Table of change in volume per atom and density of states near the Fermi level for scandium-doped crystals

The following table covers 11 scandium-doped crystals and gives their change in volume per atom and density of states near the Fermi level as calculated with PBEsol in GPAW.

| crystal | crystal structure | defect | change in volume (%) | DOS within 0.4 eV of the Fermi level (states/eV per atom) |
|---|---|---|---|---|
| NbSiC2 | P6_3mc | Sc-doped, cell of 32 atoms | 0.62 | 0.358 |
| Ti2Al9W | P4/mmm | Sc-doped, cell of 24 atoms | 1.53 | 0.569 |
| YZrHCl | R3m | Sc-doped, cell of 28 atoms | −1.43 | 0.874 |
| SiGe2Sn | R3m | Sc-doped, cell of 32 atoms | −0.59 | 0.154 |
| HfB2 | P6/mmm | Sc-doped, cell of 24 atoms | −0.09 | 0.097 |
| Zr3Hf | P6_3/mmc | Sc-doped, cell of 24 atoms | 0.11 | 0.993 |
| HfC | rock salt | Sc-doped, cell of 32 atoms | −0.05 | 0.153 |
| HfTaNbC3 | P3m1 | Sc-doped, cell of 24 atoms | 0.52 | 0.261 |
| TiTa2NbAl12 | Pmmm | Sc-doped, cell of 32 atoms | 1.18 | 0.297 |
| NbC | rock salt | Sc-doped, cell of 32 atoms | 0.35 | 0.354 |
| TiNbAlC | P-3m1 | Sc-doped, cell of 32 atoms | 0.87 | 0.355 |

The table shows no clear relation between the density of states near the Fermi level and the change in volume per atom.